### Crystals that contain scandium: calculated band gap and effective electron mass

The table lists the band gap and effective electron mass of 8 crystals that contain scandium, calculated with BLYP in Quantum ESPRESSO 7.5. The crystal structures had been relaxed beforehand with a different method, PBEsol. The mean atomic mass is given by the composition and needs no calculation.

```
crystal             band gap (eV)  mean atomic mass (u)  electron mass (mₑ)
ScGa2In3N6 (Cm)               0.9                    51                0.14
ScInN2 (R-3m)                 2.0                    47                0.74
LaScO3 (R-3c)                 4.2                    46                1.18
Ba2Sc4ZrHfO12 (Pm)            3.5                    46                1.51
ScAl2In3N6 (Cm)               1.3                    44                0.22
ScIn3B2N6 (Cm)                0.6                    41                0.22
ScAl2BiO6 (I-42m)             2.8                    40                0.33
Sc3Al2InN6 (P3m1)             2.2                    32                0.37
```

The largest band gap in the table belongs to LaScO3, at 4.2 eV, and the smallest to ScIn3B2N6, at 0.6 eV. Crystals with a larger effective electron mass tend to have a larger band gap. ScInN2 and ScAl2BiO6 are one exception to this tendency: ScInN2 has the larger effective electron mass (0.74 mₑ against 0.33 mₑ), yet its band gap is smaller (2.0 eV against 2.8 eV). The mean band gap is 1.4 eV for the 5 crystals that contain indium and 3.5 eV for the others. BLYP usually gives band gaps that are smaller than the measured values.